Data set: formation energy, band gap and effective hole mass of crystals of space group P3m1 that contain nitrogen

What follows is a table of formation energy, band gap and effective hole mass for 15 crystals of space group P3m1 that contain nitrogen, computed with GPAW 26.7.0 at the PBE level. No calculation is needed for the mean atomic mass, which is obtained from the composition given by the formula. Measured band gaps are usually larger than those calculated with PBE.

| crystal | formation energy (eV/atom) | band gap (eV) | hole mass (mₑ) | mean atomic mass (u) |
|---|---|---|---|---|
| Y3Sc2InN6 | −1.40 | 0.550 | 0.4 | 46 |
| ScGaInN3 | −0.49 | 1.503 | 0.7 | 45 |
| YScGaN3 | −1.13 | 0.863 | 0.6 | 41 |
| Sc3AlIn2N6 | −0.96 | 1.533 | 0.9 | 40 |
| AlGa5N6 | −0.55 | 1.859 | 0.5 | 38 |
| YScAlN3 | −1.44 | 0.398 | 0.4 | 34 |
| AlBAsN | −0.52 | 0.358 | 0.3 | 32 |
| Y2Al5BN8 | −1.02 | 1.564 | 0.9 | 27 |
| Al3InB2N6 | −0.62 | 1.021 | 0.7 | 25 |
| YAl3B2N6 | −0.80 | 2.318 | 0.8 | 23 |
| Sc2Al5BN8 | −1.17 | 2.711 | 1.7 | 22 |
| ScAl2BN4 | −1.00 | 2.361 | 1.0 | 21 |
| AlB3P2N2 | −0.42 | 0.691 | 0.4 | 19 |
| Al2B2PN3 | −0.73 | 0.965 | 0.4 | 19 |
| B2PN | −0.23 | 0.444 | 0.3 | 17 |

Averaged over the 3 crystals that contain phosphorus, the effective hole mass is 0.4 mₑ. For the remaining crystals the mean is 0.7 mₑ. The effective hole masses and band gaps in the table broadly rise together, so that a crystal with a larger effective hole mass usually also has a larger band gap. An example that runs the other way is ScGaInN3, whose effective hole mass of 0.7 mₑ is larger than the 0.5 mₑ of AlGa5N6, while its band gap, 1.503 eV, is smaller than the 1.859 eV found for AlGa5N6.